### Maximum shift of a host atom and outward shift of the neighbours of point defects in crystals that contain manganese

For 13 point defects in crystals that contain manganese we calculated the maximum shift of a host atom and outward shift of the neighbours with SevenNet-l3i5, running SevenNet 0.13.0, and the results are summarised below.

```
crystal      crystal structure                                                                   defect  max. shift of a host atom (Å)  mean outward shift of neighbours (Å)
MnB2                    P6/mmm                                              B vacancy, cell of 23 atoms                          0.134                                 -0.08
MnFeNi6                  Fm-3m                                      Fe-on-Mn antisite, cell of 32 atoms                          0.005                                  0.00
MnSnO3                     R-3                                             Sn vacancy, cell of 39 atoms                          0.378                                  0.25
MnFe2Ni5                  C222                               Ni vacancy (site 1 of 4), cell of 31 atoms                          0.067                                 -0.03
MnAl2FeRh4              P4/mmm                               Al vacancy (site 1 of 2), cell of 31 atoms                          0.065                                 -0.05
MnFe2Ni6Pd3                 Pm  Fe-on-Pd antisite (next to 2 Fe, 2 Mn, 6 Ni and 2 Pd), cell of 24 atoms                          0.077                                 -0.04
Ca2Ti2MnO8                C2/m                               O vacancy (next to 2 Ti), cell of 25 atoms                          0.562                                  0.32
Ti3MnO8                 P6_3mc                                O vacancy (site 2 of 4), cell of 23 atoms                          0.299                                  0.16
MnFeP2                  Pmn2_1                                             Mn vacancy, cell of 31 atoms                          0.104                                 -0.04
MnS                       R-3m                                             Mn vacancy, cell of 27 atoms                          0.099                                  0.10
MnAlInO4                  Imma                O vacancy (next to 2 Al, 1 In and 1 Mn), cell of 27 atoms                          0.794                                  0.02
V2Mn2O7                   C2/m                                O vacancy (2-fold site), cell of 32 atoms                          0.669                                  0.45
Na14Mn2O9                  P-3                               Na vacancy (site 1 of 3), cell of 24 atoms                          0.245                                  0.20
```

At the top end, the O vacancy in MnAlInO4 reaches a maximum shift of a host atom of 0.794 Å, and at the bottom end the Fe-on-Mn antisite in MnFeNi6 has 0.005 Å. In most cases a crystal with a larger maximum shift of a host atom also has a larger outward shift of the neighbours. One exception is the B vacancy in MnB2, whose maximum shift of a host atom of 0.134 Å is larger than the 0.005 Å of the Fe-on-Mn antisite in MnFeNi6, whilst its outward shift of the neighbours, -0.08 Å, is smaller than 0.00 Å. Averaged over the 6 crystals that contain oxygen, the maximum shift of a host atom is 0.491 Å. For the others it is 0.079 Å.